I calculated the band gaps of 9 crystals that contain antimony with HSE06 in the unnamed plane-wave code, and the table below lists the results. I used structures relaxed beforehand with r2SCAN. Unlike the other columns, the mean atomic mass is not computed but read off the formula.

```
crystal	mean atomic mass (u)	band gap (eV)
NaLuRhSb (P-43m)	105.66	0.00
PtSnSb (Pmn2_1)	145.18	0.00
GaIn4Sb5 (I-4m2)	113.78	0.25
Ga7Sb2As2P3 (R3m)	69.60	0.29
AlGaSbAs (P3m1)	73.35	0.37
Ga5SbAs3P (R3m)	72.61	0.50
Ga2SbAs (Pmn2_1)	84.03	0.73
CaCd2Sb2 (P-3m1)	101.68	0.76
Ga4SbAsP2 (Amm2)	67.19	0.90
```

The 5 crystals that contain arsenic have a mean band gap of 0.56 eV, the others one of 0.25 eV. Crystals with a higher mean atomic mass mostly have a smaller band gap, though not in every case. Compare CaCd2Sb2 and Ga7Sb2As2P3. The mean atomic mass of CaCd2Sb2 is higher (101.68 u against 69.60 u), and still its band gap is larger (0.76 eV against 0.29 eV). Not all of these crystals are known to be makeable. Calculations like these cannot settle that, and some exist only on paper.